Calculated change in volume per atom and distance to the site's neighbours for point defects in crystals that contain rhodium

For 15 point defects in crystals that contain rhodium the table gives change in volume per atom and distance to the site's neighbours. The numbers were calculated with PET-MAD-S 1.6, run in UPET.

| crystal | crystal structure | defect | change in volume (%) | mean distance to neighbours (Å) |
|---|---|---|---|---|
| YRh3B | Pm-3m | Hf-doped, cell of 35 atoms | -0.81 | 2.867 |
| Al2Cu2Rh | R3m | 12.5% Si | -0.58 | 2.630 |
| Al2RhRu | P4/mmm | Cu-doped, cell of 32 atoms | -0.29 | 2.599 |
| Li2Ga4PtRh | R-3m | 14.3% Pd, +2% biaxial strain in the (0001) plane | 0.12 | 2.710 |
| Rh2Ru5 | C2/m | Ir-doped, cell of 35 atoms | 0.16 | 2.689 |
| Ti3Rh5 | Pbam | 5% Pd | 0.21 | 2.798 |
| ThAlRh | P-62m | Pt-doped, cell of 27 atoms | 0.32 | 2.787 |
| RhSb3 | Im-3 | 4.17% Pb | 0.53 | 2.836 |
| ThRhSi3 | I4mm | Al-doped, cell of 25 atoms | 0.61 | 2.522 |
| RhRu4 | P6_3/mmc | 25% Pt | 0.63 | 2.735 |
| RhGe | P2_13 | Sn-doped, cell of 32 atoms | 0.86 | 2.899 |
| Al2CuRh | Pmm2 | Zn-doped, cell of 24 atoms | 1.01 | 2.639 |
| Li4HgRh2Si | R3m | Ga-doped, cell of 32 atoms | 1.03 | 2.595 |
| CuRh2Se4 | spinel | Bi-doped, cell of 28 atoms | 1.54 | 2.674 |
| Nb2Al5Cu2Rh5 | P4mm | 20% Sn | 3.48 | 2.786 |

Looking at distance to the site's neighbours, the range runs from 2.522 Å for Al-doped ThRhSi3 up to 2.899 Å for Sn-doped RhGe. There is no clear pattern between distance to the site's neighbours and change in volume per atom across these crystals. The distance to the site's neighbours barely separates Pt-doped ThAlRh (2.787 Å) from Nb2Al5Cu2Rh5 with 20% Sn (2.786 Å). The change in volume per atom does: 0.32 % against 3.48 %.